# A table of defect formation energy, maximum shift of a host atom and outward shift of the neighbours for indium vacancies

Calculated values of defect formation energy, maximum shift of a host atom and outward shift of the neighbours for 11 indium vacancies are collected in the table. All calculations used MACE-MPA-0+D3(BJ) and were run in MACE 0.3.16.

| crystal | crystal structure | defect | defect formation energy (eV) | max. shift of a host atom (Å) | mean outward shift of neighbours (Å) |
|---|---|---|---|---|---|
| LiInO2 | P4/nmm | In vacancy, +1.5% biaxial strain in the (001) plane, cell of 31 atoms | 6.00 | 0.339 | 0.3 |
| Ga3InSe4 | P3m1 | In vacancy, cell of 31 atoms | 2.85 | 1.499 | 0.0 |
| GaIn3Se4 | P3m1 | In vacancy (site 3 of 3), cell of 31 atoms | 2.17 | 1.370 | -0.8 |
| InCuO2 | P6_3/mmc | In vacancy, cell of 31 atoms | 5.39 | 0.154 | 0.2 |
| GaIn2As3 | I-4m2 | In vacancy, cell of 29 atoms | 1.94 | 0.425 | -0.4 |
| AlInO3 | P6_3/mmc | In vacancy, cell of 29 atoms | 8.08 | 0.191 | 0.2 |
| AlGa2InO6 | R3 | In vacancy, cell of 39 atoms | 7.82 | 0.265 | 0.1 |
| Al3GaIn2N6 | Cm | In vacancy (site 2 of 2), cell of 35 atoms | 5.49 | 0.134 | 0.0 |
| GaInS2 | P6_3mc | In vacancy, +1.5% biaxial strain in the (0001) plane, cell of 31 atoms | 2.93 | 1.402 | 0.1 |
| In2O3 | R-3c | In vacancy, cell of 29 atoms | 3.75 | 0.204 | 0.2 |
| Ga2In2TeSe3 | P3m1 | In vacancy (next to 1 Ga and 3 Te), cell of 31 atoms | 1.16 | 2.100 | -0.2 |

The maximum shift of a host atom broadly decreases as the defect formation energy increases across the table. The In vacancy in AlGa2InO6 is an exception: its defect formation energy is higher than that of the In vacancy in InCuO2 (7.82 eV against 5.39 eV), yet its maximum shift of a host atom is larger (0.265 Å against 0.154 Å). All defects are taken as neutral, with energies for atoms exchanged with the pure elements.